### Distance to the site's neighbours, change in volume per atom and density of states near the Fermi level for a set of point defects in crystals that contain selenium

For this exercise we took 6 point defects in crystals that contain selenium and calculated their distance to the site's neighbours, change in volume per atom and density of states near the Fermi level with PBEsol, using the unnamed plane-wave code. The results are in the table.

```
crystal  crystal structure                      defect  mean distance to neighbours (Å)  change in volume (%)  DOS within 0.4 eV of the Fermi level (states/eV per atom)
PdSe2                 Pa-3                    12.5% Sb                           2.6143                  2.15                                                        0.5
Ti5Se4                I4/m  Hf-doped, cell of 27 atoms                           2.7050                  1.33                                                        0.7
TiSe             NiAs type  Zr-doped, cell of 36 atoms                           2.6385                  1.08                                                        0.6
ScInSe2                R3m  Sb-doped, cell of 52 atoms                           2.9561                  0.41                                                        0.1
CdSe             rock salt  As-doped, cell of 54 atoms                           2.7838                 -0.13                                                        0.3
Y4TeSe2               R-3m                     12.5% P                           2.7291                 -0.31                                                        0.6
```

Of all the crystals, PdSe2 with 12.5% Sb had the largest change in volume per atom (2.15 %), while Y4TeSe2 with 12.5% P had the smallest (-0.31 %). Next we compared the change in volume per atom with the distance to the site's neighbours. Crystals with a larger change in volume per atom mostly had a smaller distance to the site's neighbours, though not in every case. Not all crystals followed this. Compared with Y4TeSe2 with 12.5% P, Sb-doped ScInSe2 had a larger change in volume per atom, 0.41 % against -0.31 %, and still a larger distance to the site's neighbours, 2.9561 Å against 2.7291 Å.